## Table of maximum atomic spin moments for crystals that contain lithium

For 10 crystals that contain lithium, the maximum atomic spin moments were calculated with PBE using FLEUR MaX-R8.1 and are given below. The crystal structures were relaxed beforehand with PBEsol. The mean atomic mass is derived from the composition and does not depend on the calculations.

| crystal | structure | mean atomic mass (u) | max. spin moment of an atom (μB) |
|---|---|---|---|
| LiGdO2 | I4_1/amd | 49 | 6.889 |
| Li2MnO2 | P-3m1 | 20 | 4.387 |
| LiNdSO | P4/nmm | 50 | 3.004 |
| LiCrPBr | P3m1 | 42 | 2.819 |
| Li4TaCo3O8 | R-3m | 32 | 2.704 |
| LiErSe2 | R-3m | 83 | 2.653 |
| Cs2LiMoF6 | Fm-3m | 48 | 1.952 |
| Li2CoNiO4 | Imma | 24 | 0.841 |
| LiTi2 | P6_3/mmc | 34 | 0.446 |
| LiTi2Te4 | spinel | 88 | 0.368 |

A plot of the mean atomic mass against the maximum atomic spin moment would show no clear trend for this set. LiGdO2 shows the largest maximum atomic spin moment in the table, 6.889 μB, while LiTi2Te4 shows the smallest, 0.368 μB. The 5 crystals that contain oxygen have a mean maximum atomic spin moment of 3.565 μB. For the others, the mean is 1.648 μB. For Li4TaCo3O8 and LiErSe2, the maximum atomic spin moment is 2.704 μB and 2.653 μB, nearly the same, whereas the mean atomic mass is 32 u and 83 u.